# Properties of crystals of space group I-4m2: density, volume per atom and density of states near the Fermi level

Listed here are density, volume per atom and density of states near the Fermi level for 11 crystals of space group I-4m2. The values were obtained from calculations with revTPSS in VASP 6.6.1. The mean atomic mass is derived from the chemical formula rather than from the calculations.

| crystal | density (g/cm³) | volume per atom (Å³) | DOS within 0.2 eV of the Fermi level (states/eV per atom) | mean atomic mass (u) |
|---|---|---|---|---|
| HfCoNiSi2 | 8.97 | 13.036 | 0.73 | 70.46 |
| SrCuAuGe2 | 8.54 | 19.183 | 0.31 | 98.68 |
| SrCuPdGe2 | 7.24 | 18.491 | 0.46 | 80.57 |
| SrCuAgGe2 | 7.00 | 19.172 | 0.30 | 80.86 |
| SrZnCuGe2 | 6.57 | 18.283 | 0.23 | 72.36 |
| GaIn2Bi2P | 6.50 | 31.840 | 0.08 | 124.72 |
| Ge5Pb | 6.06 | 26.036 | 0.10 | 95.06 |
| NbAl2Ni | 5.89 | 14.484 | 0.85 | 51.39 |
| Ge4C | 5.51 | 18.234 | 0.09 | 60.51 |
| AlIn2PN2 | 5.35 | 16.332 | 0.08 | 52.60 |
| Ge5Sn | 5.32 | 25.087 | 0.04 | 80.31 |

Crystals with a higher density of states near the Fermi level mostly have a higher density as well. Not all crystals follow this pattern. For NbAl2Ni, the density of states near the Fermi level is 0.85 states/eV per atom and thus higher than the 0.30 states/eV per atom of SrCuAgGe2, while the density of NbAl2Ni (5.89 g/cm³) is lower than that of SrCuAgGe2 (7.00 g/cm³). The highest density of states near the Fermi level in the table is found for NbAl2Ni (0.85 states/eV per atom), the lowest for Ge5Sn (0.04 states/eV per atom).